### Computed minimum optical phonon frequencies for crystals of space group I4_1/a

Using GPAW at the PBEsol level, I obtained the minimum optical phonon frequencies for 6 crystals of space group I4_1/a, as tabulated below. The column of mean atomic masses reflects only the composition given by each formula, not the calculations.

```
crystal  mean atomic mass (u)  min. optical phonon at Γ (cm⁻¹)
LiAlH4                      6                           142.68
NaAlH4                      9                           123.75
KBrO4                      30                            69.16
CaMoS4                     44                            23.36
BaMoSe4                    92                           -30.54
BaMoS4                     60                           -33.40
```

Crystals with a higher minimum optical phonon frequency tend to have a lower mean atomic mass. An exception: BaMoSe4 has a higher minimum optical phonon frequency than BaMoS4 (-30.54 cm⁻¹ against -33.40 cm⁻¹), yet its mean atomic mass of 92 u is higher than the 60 u of BaMoS4.

I find a mean minimum optical phonon frequency of -13.53 cm⁻¹ for the 3 crystals that contain molybdenum, and of 111.86 cm⁻¹ for all others. Of all entries, LiAlH4 has the highest minimum optical phonon frequency (142.68 cm⁻¹) and BaMoS4 the lowest (-33.40 cm⁻¹).

Following common practice, I give imaginary phonon frequencies in the table as negative values, and each of them marks the structure as unstable in this form.